Crystals that contain niobium: elastic constant C11 and mean nearest-neighbour distance

For 10 crystals that contain niobium, the table gives the elastic constant C11 and mean nearest-neighbour distance that MACE yields at the MACE-MPA-0 level.

| crystal | structure | C11 (GPa) | mean nearest-neighbour distance (Å) |
|---|---|---|---|
| TaNbC2 | P4/mmm | 617.50 | 2.245 |
| Nb2WCN2 | P3m1 | 548.69 | 2.198 |
| TiNb3C2N2 | P-6m2 | 518.37 | 2.198 |
| ZrTaNbO6 | P3m1 | 372.02 | 2.142 |
| HfTiNb2O8 | I-42m | 362.60 | 1.972 |
| SrNbSeO2 | P4/mmm | 251.23 | 2.340 |
| NbNi2Si2 | I4/mmm | 242.09 | 2.353 |
| NbV | CsCl type | 229.56 | 2.733 |
| TaNbSe8 | P422 | 109.57 | 2.587 |
| NaLiTaNbS6 | R3 | 60.74 | 2.387 |

The table places NbV at the top in mean nearest-neighbour distance, with 2.733 Å, and HfTiNb2O8 at the bottom, with 1.972 Å. A higher elastic constant C11 tends to go with a smaller mean nearest-neighbour distance in this set. An exception is TaNbC2, whose elastic constant C11 of 617.50 GPa is higher than that of HfTiNb2O8 (362.60 GPa), while its mean nearest-neighbour distance, 2.245 Å, is larger than that of HfTiNb2O8, 1.972 Å.